Electron mean free path at 300 K, transverse speed of sound and formation energy of crystals of two elements

Unnamed-code calculations with PBEsol provided the electron mean free path at 300 K, transverse speed of sound and formation energy of the 9 crystals of two elements in the table.

```json
[
  {"crystal": "Ta2C", "structure": "P-31m", "electron mean free path at 300 K (nm)": 6.8, "transverse speed of sound (km/s)": 3.2, "formation energy (eV/atom)": -0.6243},
  {"crystal": "TaB2", "structure": "I4_1/amd", "electron mean free path at 300 K (nm)": 7.6, "transverse speed of sound (km/s)": 4.2, "formation energy (eV/atom)": -0.7047},
  {"crystal": "Ta6C5", "structure": "C2/m", "electron mean free path at 300 K (nm)": 6.2, "transverse speed of sound (km/s)": 3.6, "formation energy (eV/atom)": -0.7191},
  {"crystal": "Al5Co", "structure": "P2/m", "electron mean free path at 300 K (nm)": 13.7, "transverse speed of sound (km/s)": 4.1, "formation energy (eV/atom)": -0.1341},
  {"crystal": "Ga2Au", "structure": "antifluorite", "electron mean free path at 300 K (nm)": 11.4, "transverse speed of sound (km/s)": 1.4, "formation energy (eV/atom)": -0.2498},
  {"crystal": "NbMo", "structure": "CsCl type", "electron mean free path at 300 K (nm)": 16.0, "transverse speed of sound (km/s)": 3.0, "formation energy (eV/atom)": -0.1293},
  {"crystal": "Ni2W", "structure": "Cmcm", "electron mean free path at 300 K (nm)": 10.5, "transverse speed of sound (km/s)": 2.8, "formation energy (eV/atom)": -0.1134},
  {"crystal": "Ti3Ru", "structure": "Cmcm", "electron mean free path at 300 K (nm)": 3.5, "transverse speed of sound (km/s)": 3.0, "formation energy (eV/atom)": -0.3651},
  {"crystal": "NbMo3", "structure": "Immm", "electron mean free path at 300 K (nm)": 17.6, "transverse speed of sound (km/s)": 3.3, "formation energy (eV/atom)": -0.0871}
]
```

The electron mean free path at 300 K ranges from 3.5 nm for Ti3Ru to 17.6 nm for NbMo3. Crystals with a longer electron mean free path at 300 K generally have a higher formation energy as well.

Contrary to this tendency, the formation energy of TaB2 (−0.7047 eV/atom) is lower than that of Ti3Ru (−0.3651 eV/atom), even though the electron mean free path at 300 K of TaB2 (7.6 nm) is longer than that of Ti3Ru (3.5 nm). The mean electron mean free path at 300 K is 6.9 nm for the 3 crystals that contain tantalum and 12.1 nm for the rest.